# Calculated band gap, electron affinity, ionisation energy and mean nearest-neighbour distance for single layers

For 10 single layers, the table gives band gap, electron affinity, ionisation energy and mean nearest-neighbour distance. Everything in it was computed with LDA in CP2K 2026.2.

| crystal | band gap (eV) | electron affinity (eV) | ionisation energy (eV) | mean nearest-neighbour distance (Å) |
|---|---|---|---|---|
| MgCl2 | 5.90 | 2.96 | 8.852 | 2.50 |
| ZrNCl | 1.90 | 5.05 | 6.949 | 2.31 |
| YBiI6 | 2.98 | 3.64 | 6.615 | 2.99 |
| AlGa2Se2S | 2.21 | 3.79 | 5.995 | 2.36 |
| InBiSe3 | 0.44 | 5.29 | 5.734 | 2.74 |
| Bi2Sb2Se5S | 0.57 | 5.06 | 5.631 | 2.81 |
| MgSnO2 | 1.97 | 3.53 | 5.492 | 2.02 |
| CrBrO | 0.36 | 4.88 | 5.245 | 2.10 |
| AlBSb2 | 0.86 | 4.10 | 4.960 | 2.23 |
| SbAsTe2Se | 0.34 | 4.36 | 4.701 | 2.82 |

Of all the crystals listed, MgCl2 has the highest ionisation energy and SbAsTe2Se the lowest ionisation energy: 8.852 eV and 4.701 eV, respectively. Broadly, the crystals with a higher ionisation energy are the ones with a larger band gap, though there are exceptions. It doesn't hold for ZrNCl and AlGa2Se2S. With 6.949 eV against 5.995 eV, ZrNCl has the higher ionisation energy of the two, yet its band gap (1.90 eV) is smaller than that of AlGa2Se2S (2.21 eV). The 3 crystals that contain antimony have a mean ionisation energy of 5.097 eV. The rest come to 6.412 eV.